Listed below are 10 crystals of space group Pmn2_1 with their mean nearest-neighbour distance and formation energy, calculated in Quantum ESPRESSO 7.5 at the LDA level. The mean atomic mass is taken from the formula, not calculated.

| crystal | mean atomic mass (u) | mean nearest-neighbour distance (Å) | formation energy (eV/atom) |
|---|---|---|---|
| SiGeO4 | 27 | 1.80 | -2.572 |
| NbVO4 | 35 | 1.92 | -2.851 |
| GePbO4 | 57 | 1.95 | -1.507 |
| ZrTiN | 51 | 2.11 | -1.539 |
| Ni4SiGe3 | 60 | 2.29 | -0.428 |
| NiPdSi2 | 55 | 2.31 | -0.565 |
| PdPtSi2 | 89 | 2.41 | -0.694 |
| Pt2SiGe | 123 | 2.44 | -0.621 |
| ZrHfAs4 | 95 | 2.68 | -0.890 |
| Pb2SeS | 131 | 2.92 | -0.566 |

The mean nearest-neighbour distance ranges from 1.80 Å for SiGeO4 to 2.92 Å for Pb2SeS. Across the table, the mean atomic mass mostly increases with the mean nearest-neighbour distance. The tendency does not hold for ZrTiN compared with GePbO4. Although the mean nearest-neighbour distance of ZrTiN is larger, at 2.11 Å against 1.95 Å, its mean atomic mass of 51 u is lower than the 57 u of GePbO4.